We calculated the ionisation energy, band gap and electron affinity of 7 sheets that contain selenium with r2SCAN+D3(BJ)-ATM, using the unnamed plane-wave code. The results are collected in the table. Structural relaxation was done beforehand, with PBE+D3(BJ).

| crystal | form | ionisation energy (eV) | band gap (eV) | electron affinity (eV) |
|---|---|---|---|---|
| Sb2Se3 | 2 layers | 5.128 | 1.0 | 4.17 |
| BiSbTe2Se | single layer | 5.268 | 1.0 | 4.25 |
| ZrHf2Se6 | 2 layers | 5.789 | 0.7 | 5.13 |
| GaInSe2 | 2 layers | 5.825 | 1.6 | 4.22 |
| Hf3Se5S | 2 layers | 5.868 | 0.8 | 5.07 |
| Hf4PtSe2S8 | single layer | 6.129 | 1.1 | 5.04 |
| Sn3Se2S4 | 2 layers | 6.721 | 1.5 | 5.24 |

In most cases, the crystals with a higher ionisation energy are also those with a larger electron affinity. Compare Hf4PtSe2S8 with ZrHf2Se6. The ionisation energy of Hf4PtSe2S8 is higher (6.129 eV against 5.789 eV), while its electron affinity is smaller (5.04 eV against 5.13 eV), contrary to the tendency.